## Calculated volumes per atom for crystals of two elements

Below you find the volumes per atom of 8 crystals of two elements. None of these values were measured. They were calculated with PBE in VASP. The average atomic mass is given for reference. It follows from the formula of each crystal.

| crystal | volume per atom (Å³) | mean atomic mass (u) |
|---|---|---|
| ZrH5 (Cm) | 6.8 | 16 |
| Al3N2 (Pm-3m) | 12.6 | 22 |
| Si3F (P6_3/mmc) | 14.2 | 26 |
| Be2Rh (R-3m) | 10.7 | 40 |
| AlCu6 (Pm-3m) | 15.6 | 58 |
| Al4Ru3 (P4/mmm) | 15.1 | 59 |
| PTe (Pmma) | 23.4 | 79 |
| NaPr (Cm) | 35.7 | 82 |

The mean atomic mass and the volume per atom tend to move together. Where the mean atomic mass is higher, the volume per atom is usually larger too. A few crystals may not follow this. Not every crystal follows this trend. Compare Be2Rh with Al3N2. Be2Rh has the higher mean atomic mass of the two, 40 u against 22 u. Yet its volume per atom is smaller, 10.7 Å³ against 12.6 Å³.